Maximum atomic spin moments of crystals of space group R-3m

We now look at 21 crystals of space group R-3m. Their maximum atomic spin moments, as given below, come from r2SCAN calculations carried out in VASP. The crystal structures were not relaxed with the same method. That step had already been done with PBE+U. We should keep in mind that the mean atomic mass comes from the formula alone, not from the calculations.

| crystal | mean atomic mass (u) | max. spin moment of an atom (μB) |
|---|---|---|
| V2Cd2PbO8 | 50.9 | 0.00 |
| CaV3NiO8 | 29.2 | 1.63 |
| Rb4CdNi3F12 | 42.9 | 1.75 |
| K2V3TlF12 | 36.9 | 1.89 |
| K2NaV3F12 | 26.8 | 1.89 |
| SrCr3NiO8 | 33.1 | 2.29 |
| Ba4CrRe2O12 | 61.4 | 2.70 |
| Cs2SrCo2F8 | 47.9 | 2.70 |
| Rb2SrCo2F8 | 40.6 | 2.70 |
| Rb2CrPd3O6 | 53.2 | 2.77 |
| Li3Cr3NiO8 | 24.2 | 2.84 |
| SrMn3NiO8 | 33.8 | 2.96 |
| Tl5CoF8 | 88.1 | 3.19 |
| Sr3VMn2O9 | 37.8 | 3.24 |
| Ba3Mn2IrO9 | 57.2 | 3.38 |
| K2FeSe2O6 | 35.3 | 3.65 |
| Cs4Fe3CoF12 | 49.3 | 3.77 |
| Cd2FeNi3O8 | 41.8 | 3.92 |
| Mn4CdO8 | 35.4 | 4.32 |
| Rb2Mn3GeF12 | 35.4 | 4.61 |
| K2HfMn3F12 | 36.1 | 4.62 |

Knowing the maximum atomic spin moment of a crystal here tells us little about its mean atomic mass. Among these crystals, K2HfMn3F12 has the largest maximum atomic spin moment, at 4.62 μB, and V2Cd2PbO8 the smallest maximum atomic spin moment, at 0.00 μB.

Whether every one of these crystals can be made is not something these calculations can answer. Some exist only as calculated structures.